The table below lists the Young's modulus, density, minimum direct gap and mean nearest-neighbour distance of 14 crystals that contain lithium, all calculated with r2SCAN in the unnamed code.

```
crystal             Young's modulus (GPa)  density (g/cm³)  minimum direct gap (eV)  mean nearest-neighbour distance (Å)
LiTaO3 (R3c)                       226.49            7.453                    4.382                               1.9358
Li2LuInO4 (I-4m2)                  104.53            6.747                    3.170                               2.1827
Sr2LiReO6 (Fm-3m)                  151.83            6.382                    2.207                               2.0695
Li2NbBiO6 (R-3)                    210.02            6.120                    2.188                               1.9670
LiScCo4Se8 (F-43m)                  78.60            5.588                    1.102                               2.4196
LiInTe2 (I-42d)                     30.75            4.687                    1.911                               2.7793
LiCuIBr (P3m1)                      25.44            4.306                    2.210                               2.5315
Li2CdSiSe4 (I-4)                    40.81            4.015                    3.044                               2.4002
Li4Zn4AsP3 (P-43m)                 128.68            3.982                    1.336                               2.4845
Li2In2SeS3 (C2)                     44.91            3.674                    2.499                               2.4633
NaLiTe (P4/nmm)                     39.26            3.486                    3.029                               2.9173
Li8SnO6 (P6_3cm)                   115.64            3.046                    3.022                               1.9417
LiScO2 (P4_12_12)                   57.19            2.710                    4.866                               1.9591
Li8TiO6 (P6_3cm)                   129.62            2.340                    4.706                               1.8972
```

- In most cases, a larger mean nearest-neighbour distance goes together with a lower Young's modulus.
- One deviation concerns Li4Zn4AsP3 and LiScO2, where the mean nearest-neighbour distance is larger for Li4Zn4AsP3 (2.4845 Å, compared with 1.9591 Å for LiScO2) but the Young's modulus of Li4Zn4AsP3 (128.68 GPa) is higher than that of LiScO2 (57.19 GPa).
- A mean Young's modulus of 142.19 GPa is found for the 7 entries that contain oxygen, while the remaining entries give 55.49 GPa.
- At the upper end of the range of Young's modulus lies LiTaO3 with 226.49 GPa, and at the lower end LiCuIBr with 25.44 GPa.
- For LiTaO3 and LiScO2, the mean nearest-neighbour distance is nearly identical (1.9358 Å and 1.9591 Å), whereas the Young's modulus differs markedly (226.49 GPa and 57.19 GPa).